We report the calculated band gap and refractive index of 8 crystals that contain oxygen. All values come from PBE+D3(BJ)-ATM runs in the unnamed code.

```
crystal,structure,band gap (eV),long-wavelength refractive index
As2O3,P-3m1,0.8,3.315
GeO2,rutile,1.4,2.127
TiO2,P4_2/mnm,1.9,2.799
ZrSnO3,R3m,2.8,2.416
La2O3,P-3m1,3.9,2.190
KSrCO3F,P-6m2,4.2,1.526
Y2O3,P-3m1,4.2,2.106
SiO2,P3_121,5.8,1.582
```

At the extremes of refractive index lie As2O3, with 3.315, and KSrCO3F, with 1.526. A higher refractive index mostly goes with a smaller band gap. The trend does not hold for ZrSnO3 and GeO2. Although the refractive index of ZrSnO3 is higher (2.416 versus 2.127), its band gap, 2.8 eV, is larger than that of GeO2, 1.4 eV. The refractive index of GeO2, 2.127, is close to that of Y2O3, 2.106. Their band gaps, 1.4 eV and 4.2 eV, are not.